Volume per atom and lattice parameter c for a set of crystals of space group R-3m that contain sulfur

For 7 crystals of space group R-3m that contain sulfur we tabulate the volume per atom and lattice parameter c. These are computed results, obtained with TPSS using VASP 6.6.1. The mean atomic mass in the table is not a calculated result. It follows directly from the chemical formula.

```
crystal,volume per atom (Å³),mean atomic mass (u),c (Å)
Ge2SeS,20.519,64.07,18.9333
Cd2SeS,21.939,83.96,19.4186
Hg2SeS,22.734,128.05,19.6809
Sn2SeS,25.961,87.11,20.4881
CsIrS2,26.279,97.31,25.8513
KSbS2,26.512,56.24,22.3148
Pb2SeS,28.005,131.36,21.0340
```

There is a tendency, rather than a strict rule, for a larger volume per atom to accompany a larger lattice parameter c. Compare Pb2SeS with CsIrS2. The volume per atom is 28.005 Å³ for Pb2SeS and 26.279 Å³ for CsIrS2, so Pb2SeS has the larger volume per atom, but its lattice parameter c is smaller: 21.0340 Å against 25.8513 Å. Consider Ge2SeS 18.9333 Å, Sn2SeS 20.4881 Å, Pb2SeS 21.0340 Å. Here a single element moves down its group, and with each step the lattice parameter c becomes larger.